For this exercise we computed the transverse speed of sound, heat capacity at 300 K, density and bulk modulus of 12 crystals that contain nitrogen with PBEsol, using VASP, and collected the results in the following table.

| crystal | structure | transverse speed of sound (km/s) | isobaric heat capacity at 300 K (J/(K·mol of atoms)) | density (g/cm³) | bulk modulus (GPa) |
|---|---|---|---|---|---|
| AlIn3N4 | Cm | 3.20 | 18.78 | 6.28 | 148 |
| Sc3GaN4 | Cm | 3.86 | 18.75 | 4.25 | 157 |
| ScTi3N4 | Pm-3m | 6.12 | 18.72 | 5.23 | 275 |
| Ti4C3N | Pm-3m | 6.35 | 17.54 | 5.15 | 276 |
| ZrInN2 | P4/mmm | 3.23 | 21.64 | 7.80 | 200 |
| B2PN | Cm | 7.88 | 13.04 | 3.22 | 229 |
| Hf2TiN3 | I4/mmm | 3.89 | 19.65 | 11.47 | 285 |
| B4P3N | Cm | 7.22 | 14.27 | 3.08 | 191 |
| Ta2NbN3 | P-6m2 | 4.39 | 18.57 | 12.91 | 356 |
| AlBN2 | P-4m2 | 7.26 | 12.96 | 3.39 | 269 |
| ScAlN2 | P4/mmm | 6.53 | 18.99 | 4.17 | 227 |
| InN | rock salt | 3.51 | 21.73 | 8.51 | 179 |

The transverse speed of sound ranges from 3.20 km/s for AlIn3N4 up to 7.88 km/s for B2PN. There is a general tendency in the table for the transverse speed of sound to decrease as the heat capacity at 300 K increases. Contrary to this tendency, ScAlN2 has a higher heat capacity at 300 K than Ta2NbN3 (18.99 J/(K·mol of atoms) against 18.57 J/(K·mol of atoms)), while its transverse speed of sound is higher (6.53 km/s against 4.39 km/s). You will find one more exception when you look at Hf2TiN3 and AlIn3N4: the heat capacity at 300 K of Hf2TiN3 is higher, 19.65 J/(K·mol of atoms) against 18.78 J/(K·mol of atoms), while its transverse speed of sound is still higher, 3.89 km/s compared with 3.20 km/s. If we split the table into the 3 crystals that contain boron and the remaining ones, the mean transverse speed of sound is 7.45 km/s for the first group and 4.56 km/s for the second.